### Change in volume per atom, substitution energy and distance to the site's neighbours of indium-doped crystals

Calculated values of the change in volume per atom, substitution energy and distance to the site's neighbours follow for 10 indium-doped crystals. The method is PBEsol, and the program is GPAW.

| crystal | crystal structure | defect | change in volume (%) | substitution energy (eV) | mean distance to neighbours (Å) |
|---|---|---|---|---|---|
| Si3Ge2 | R-3m | In-doped, cell of 30 atoms | 1.33 | 0.9 | 2.542 |
| GeO2 | P4_2/mnm | In-doped, cell of 24 atoms | 4.98 | 2.9 | 2.078 |
| TiSiC2 | P6_3mc | In-doped, cell of 32 atoms | 2.47 | 3.2 | 2.165 |
| Ge2TeS | Cm | In-doped, cell of 32 atoms | 0.18 | -0.1 | 2.918 |
| Al3Pt2 | P-3m1 | In-doped, cell of 45 atoms | 1.08 | 1.3 | 2.676 |
| ZrTi3O8 | C222 | In-doped, cell of 36 atoms | 2.56 | 6.9 | 2.149 |
| Y5Si3 | P6_3/mcm | In-doped, cell of 32 atoms | 1.47 | 1.0 | 3.225 |
| CdSe | zinc blende | In-doped, cell of 32 atoms | 1.09 | 0.7 | 2.695 |
| MnGeO3 | R-3 | In-doped, cell of 40 atoms | 1.01 | 0.8 | 2.141 |
| Si6GeSn | P-42m | In-doped, cell of 32 atoms | -0.09 | 0.7 | 2.513 |

The change in volume per atom ranges from -0.09 % for In-doped Si6GeSn to 4.98 % for In-doped GeO2. Crystals with a higher substitution energy mostly have a larger change in volume per atom as well. Compare In-doped Al3Pt2 with In-doped Si3Ge2: the substitution energy is 1.3 eV and 0.9 eV, so In-doped Al3Pt2 has the higher substitution energy. The change in volume per atom of In-doped Al3Pt2 (1.08 %) is nevertheless smaller than that of In-doped Si3Ge2 (1.33 %). Of the crystals in the table, 3 contain oxygen. Their mean change in volume per atom is 2.85 %, against 1.08 % for the remaining ones. All defects are taken as neutral. Their energies are given for exchange of atoms with the pure elements.